**Point defects in crystals that contain manganese: gap between filled and empty levels and maximum atomic spin moment**

The table lists the gap between filled and empty levels and maximum atomic spin moment of 6 point defects in crystals that contain manganese. All values were calculated with rev-vdW-DF2 in VASP.

```
crystal     crystal structure                                                                              defect  gap between filled and empty levels (eV)  max. spin moment of an atom (μB)
MnNiP2S6                   C2                                                  Mn-on-P antisite, cell of 30 atoms                                      0.00                              3.92
MnBi2Te2S2                R3m                                                                              25% Sn                                      0.00                              4.12
MnH2O2                   C2/m                                                         H vacancy, cell of 29 atoms                                      0.20                              4.47
MnBi2Te4                 R-3m  Te vacancy (3-fold site), +3% biaxial strain in the (0001) plane, cell of 27 atoms                                      0.21                              4.20
MnPS3                    C2/m                                                        Mn vacancy, cell of 29 atoms                                      0.00                              4.16
MnC2S2N2                  P-1                                                         S vacancy, cell of 27 atoms                                      0.88                              4.25
```

As a rule here, the gap between filled and empty levels is larger in crystals whose maximum atomic spin moment is larger. Compare the H vacancy in MnH2O2 with the Te vacancy in MnBi2Te4. With 4.47 μB against 4.20 μB, the H vacancy in MnH2O2 has the larger maximum atomic spin moment. Its gap between filled and empty levels, however, is smaller, at 0.20 eV against 0.21 eV.